Computed density, band gap and lattice parameter a: crystals of space group P3m1 that contain tellurium

This page collects calculated density, band gap and lattice parameter a for 6 crystals of space group P3m1 that contain tellurium. The calculations were carried out in VASP at the TPSS level.

```
crystal   density (g/cm³)  band gap (eV)   a (Å)
CdHgTeSe              6.5           0.00  4.5582
InAuTeSe              6.8           0.00  4.4654
Hg3TeSeS              7.4           0.00  4.4592
Cd3TeSeS              5.2           0.20  4.4127
ZnCdTe2               5.5           0.86  4.4961
MgZnTe2               4.5           1.44  4.4622
```

Between lattice parameter a and band gap, no clear connection can be made out for these crystals. Although the lattice parameter a is nearly the same for InAuTeSe (4.4654 Å) and MgZnTe2 (4.4622 Å), their band gap is not: 0.00 eV for InAuTeSe, 1.44 eV for MgZnTe2. The largest lattice parameter a in the table is found for CdHgTeSe (4.5582 Å), the smallest for Cd3TeSeS (4.4127 Å).